Below, 13 crystals that contain oxygen are listed together with their transverse speed of sound, Poisson's ratio, bulk modulus and entropy at 298 K. All values were computed in UPET with PET-OMAD-S.

```
crystal,structure,transverse speed of sound (km/s),Poisson's ratio,bulk modulus (GPa),entropy at 298 K (J/(K·mol of atoms))
HfSn3O8,Immm,3.0,0.3403,191.10,19
ScNbO4,P2/c,3.5,0.3367,165.70,18
SrCaW2O8,I-4,2.2,0.3164,75.16,23
YOF,R-3m,3.4,0.3041,137.08,21
Zn4Te3O,P-43m,2.2,0.3034,62.42,37
ScBO3,R-3c,4.7,0.2993,166.56,14
Ba2SnO4,I4/mmm,2.8,0.2857,103.97,28
La2SeO2,P-3m1,2.4,0.2802,73.28,32
ScVO4,Cmcm,3.7,0.2665,83.82,18
Mg3CdO4,Pm-3m,4.3,0.2574,153.20,20
SiGe3O8,Immm,4.9,0.2521,236.04,13
KTaO3,cubic perovskite,4.1,0.2426,192.66,22
Li2O,antifluorite,5.8,0.1588,78.56,12
```

Zn4Te3O and Li2O mark the two ends of the entropy at 298 K range, at 37 J/(K·mol of atoms) and 12 J/(K·mol of atoms) respectively. A higher transverse speed of sound is, for most entries, accompanied by a lower entropy at 298 K.

This does not apply to every pair. KTaO3 has a higher transverse speed of sound than HfSn3O8 (4.1 km/s and 3.0 km/s) and nevertheless a higher entropy at 298 K (22 J/(K·mol of atoms) and 19 J/(K·mol of atoms)). The comparison of Mg3CdO4 with ScNbO4 also departs from the trend. Although the transverse speed of sound of Mg3CdO4 is higher (4.3 km/s compared with 3.5 km/s), its entropy at 298 K of 20 J/(K·mol of atoms) is higher than the 18 J/(K·mol of atoms) found for ScNbO4.